## Calculated maximum zone-centre phonon frequency without LO shift, mean nearest-neighbour distance and bulk modulus for crystals of space group R-3m that contain molybdenum

Below are 17 crystals of space group R-3m that contain molybdenum with their maximum zone-centre phonon frequency without LO shift, mean nearest-neighbour distance and bulk modulus. All values were calculated in UPET at the PET-OMAD-S level.

<table>
<tr><th>crystal</th><th>max. phonon at Γ, no LO shift (cm⁻¹)</th><th>mean nearest-neighbour distance (Å)</th><th>bulk modulus (GPa)</th></tr>
<tr><td>NbMo3</td><td>258.6</td><td>2.7359</td><td>233.92</td></tr>
<tr><td>Nb2WMo2</td><td>237.4</td><td>2.7321</td><td>219.52</td></tr>
<tr><td>NbMo</td><td>224.9</td><td>2.7055</td><td>198.99</td></tr>
<tr><td>TiMo3</td><td>280.2</td><td>2.6928</td><td>217.48</td></tr>
<tr><td>NbMo4</td><td>228.4</td><td>2.6517</td><td>223.78</td></tr>
<tr><td>LiMoSe2</td><td>318.5</td><td>2.5848</td><td>64.56</td></tr>
<tr><td>LiMoS2</td><td>355.3</td><td>2.4588</td><td>81.22</td></tr>
<tr><td>ZrMoN2</td><td>559.0</td><td>2.2001</td><td>281.87</td></tr>
<tr><td>Hf2Mo3N5</td><td>549.0</td><td>2.1794</td><td>286.08</td></tr>
<tr><td>Ta2VMoC4</td><td>704.5</td><td>2.1593</td><td>306.57</td></tr>
<tr><td>TiMoN2</td><td>585.1</td><td>2.1033</td><td>295.92</td></tr>
<tr><td>Ti4MoN5</td><td>609.2</td><td>2.0992</td><td>283.51</td></tr>
<tr><td>VMoC2</td><td>703.6</td><td>2.0954</td><td>307.04</td></tr>
<tr><td>VMoN2</td><td>607.9</td><td>2.0669</td><td>320.29</td></tr>
<tr><td>AlMoN2</td><td>775.9</td><td>2.0395</td><td>309.93</td></tr>
<tr><td>MoSiN2</td><td>696.4</td><td>1.9969</td><td>313.25</td></tr>
<tr><td>WMoB4</td><td>912.0</td><td>1.9311</td><td>298.54</td></tr>
</table>

In crystals whose mean nearest-neighbour distance is larger, the bulk modulus is mostly lower. NbMo3 goes against this: its mean nearest-neighbour distance is larger than that of LiMoSe2 (2.7359 Å against 2.5848 Å), yet its bulk modulus of 233.92 GPa is higher than the 64.56 GPa of LiMoSe2. Averaged over the 7 crystals that contain nitrogen, the bulk modulus is 298.69 GPa. The remaining crystals average 215.16 GPa. Of all entries, VMoN2 shows the highest bulk modulus (320.29 GPa) and LiMoSe2 the lowest (64.56 GPa).